Computed formation energy and volume per atom across crystals that contain lanthanum

This table gives the formation energy and volume per atom of 12 crystals that contain lanthanum as calculated with BLYP in SIESTA 5.4.2. The mean atomic mass is given for reference and is obtained from the formula alone.

| crystal | structure | formation energy (eV/atom) | mean atomic mass (u) | volume per atom (Å³) |
|---|---|---|---|---|
| La3Co2 | R-3 | -0.039 | 107 | 26.5 |
| La3Ni2 | R-3 | -0.217 | 107 | 26.8 |
| La2ZnRh | P4/mmm | -0.565 | 112 | 26.3 |
| La3Ir2 | R-3 | -0.821 | 160 | 28.2 |
| La3Pt2 | R-3 | -1.094 | 161 | 29.6 |
| NaLaSn2O6 | I-42m | -2.036 | 50 | 14.1 |
| La2PbO4 | Cmcm | -2.923 | 78 | 19.1 |
| SrLa4PbO8 | Amm2 | -3.210 | 70 | 18.8 |
| NaLaZr2O6 | I-42m | -3.388 | 44 | 14.3 |
| NaLaHf2O6 | I-42m | -3.455 | 61 | 14.0 |
| SrLa2O4 | Cmcm | -3.497 | 61 | 18.4 |
| LaTaO4 | P2/c | -3.558 | 64 | 14.6 |

Crystals with a larger volume per atom tend to have a higher formation energy as well. La3Pt2 and La3Co2 go against this tendency: La3Pt2 has the larger volume per atom (29.6 Å³ against 26.5 Å³), yet its formation energy is lower, -1.094 eV/atom against -0.039 eV/atom. Although NaLaSn2O6 (14.1 Å³) and NaLaHf2O6 (14.0 Å³) hardly differ in volume per atom, the formation energy is -2.036 eV/atom for the first and -3.455 eV/atom for the second. It is usual for BLYP to give slightly larger volumes than measurement, so the calculated densities are slightly low.